Computed formation energy, band gap and volume per atom across crystals that contain magnesium

Here are 17 crystals that contain magnesium with their formation energy, band gap and volume per atom, all calculated with PBEsol in SIESTA.

\begin{tabular}{lrrrr}
\hline
crystal & structure & formation energy (eV/atom) & band gap (eV) & volume per atom (Å³) \\
\hline
LaMg2 & cubic Laves & -0.12 & 0.0 & 27.256 \\
Mg2Bi & P6/mmm & 0.01 & 0.0 & 25.981 \\
Mg3ZnTe4 & Pm-3m & -0.65 & 0.0 & 25.198 \\
Y4MgZnS8 & F-43m & -1.95 & 1.0 & 23.541 \\
BaMgGa3 & I-4m2 & -0.46 & 0.0 & 23.236 \\
Li2MgPb & P6\_3/mmc & -0.23 & 0.0 & 22.643 \\
MgCdGe & half-Heusler & -0.10 & 0.0 & 21.853 \\
MgAu & NiAs type & -0.35 & 0.0 & 20.831 \\
Mg2SeS & Fmmm & -1.43 & 2.1 & 19.168 \\
MgAg & Cmcm & -0.18 & 0.0 & 18.273 \\
Sr3Mg3N4 & P2/m & -0.84 & 0.0 & 18.209 \\
CaMgCo4S8 & F-43m & -0.83 & 0.6 & 16.993 \\
LiMg2In2Ni3 & P-4m2 & -0.19 & 0.0 & 14.817 \\
MgGaInSnN4 & Pm & -0.46 & 0.5 & 13.901 \\
MgGaN & P4/nmm & -0.67 & 0.0 & 12.685 \\
CaMgPt6O8 & Pm-3 & -1.10 & 0.0 & 11.868 \\
MgTi2O5 & Cmcm & -3.17 & 2.8 & 11.412 \\
\hline
\end{tabular}

Of all the crystals here, Mg2Bi comes out with the highest formation energy (0.01 eV/atom), while MgTi2O5 has the lowest (-3.17 eV/atom). Crystals with a larger band gap mostly have a lower formation energy, though not without exception. Against this tendency, MgGaInSnN4 has a larger band gap than CaMgPt6O8 (0.5 eV against 0.0 eV) and yet a higher formation energy (-0.46 eV/atom against -1.10 eV/atom). Of the crystals in the table, 3 contain sulfur. Their mean formation energy is -1.40 eV/atom, against -0.61 eV/atom for the others.